Point defects in crystals that contain carbon compared by distance to the site's neighbours and gap between filled and empty levels

With r2SCAN in the unnamed code, we calculate the distance to the site's neighbours and gap between filled and empty levels of 9 point defects in crystals that contain carbon and list them below.

```
crystal  crystal structure                      defect  mean distance to neighbours (Å)  gap between filled and empty levels (eV)
SiC                 P6_3mc                    4.17% Mo                            2.026                                     0.284
SrC2                I4/mmm  Ba-doped, cell of 24 atoms                            3.016                                     1.998
Nb3VC2                P3m1                       25% N                            2.164                                     0.000
Al4C3                 R-3m  Se-doped, cell of 49 atoms                            1.793                                     0.193
Al4CO4              Cmc2_1                     6.25% S                            2.197                                     2.562
Si14GeC              P-42m   P-doped, cell of 32 atoms                            1.985                                     0.000
Al6C3N2               R-3m  Ga-doped, cell of 44 atoms                            1.933                                     0.021
C                        –              3.12% P, sheet                            1.751                                     0.529
Na2CO3                C2/m                     12.5% B                            1.354                                     0.332
```

The distance to the site's neighbours is largest for Ba-doped SrC2 and smallest for Na2CO3 with 12.5% B: 3.016 Å against 1.354 Å. In this table, the gap between filled and empty levels and the distance to the site's neighbours show no clear relation.